This entry covers 10 crystals that contain zirconium. Their band gaps were calculated with mBJ, using VASP. Before these calculations, each structure had been relaxed with PBEsol. The mean atomic mass is given for reference. It follows from the formula alone.

```
crystal	band gap (eV)	mean atomic mass (u)
ZrSiO4 (P2_1/c)	3.744	31
Zr3SiO8 (P2/m)	3.782	36
Ca2ZrSnO6 (Fm-3m)	5.447	39
Sr2ZrTiO6 (I4/m)	3.657	41
ZrHfGe2O8 (Pm)	5.805	45
Zr2SiPbO8 (I-4m2)	3.332	45
Sr2ZrSnO6 (P4mm)	4.173	48
Zr3HfO8 (Amm2)	5.173	48
BaSrZrSnO6 (P4/mmm)	3.457	53
ZrHfO4 (P4/mmm)	4.716	56
```

ZrHfGe2O8 has the largest band gap in the table, at 5.805 eV. Zr2SiPbO8 has the smallest, at 3.332 eV. Knowing the mean atomic mass of a crystal in this table says little about its band gap. Averaged over the 3 crystals that contain hafnium, the band gap is 5.231 eV. Averaged over all others, it is 3.942 eV.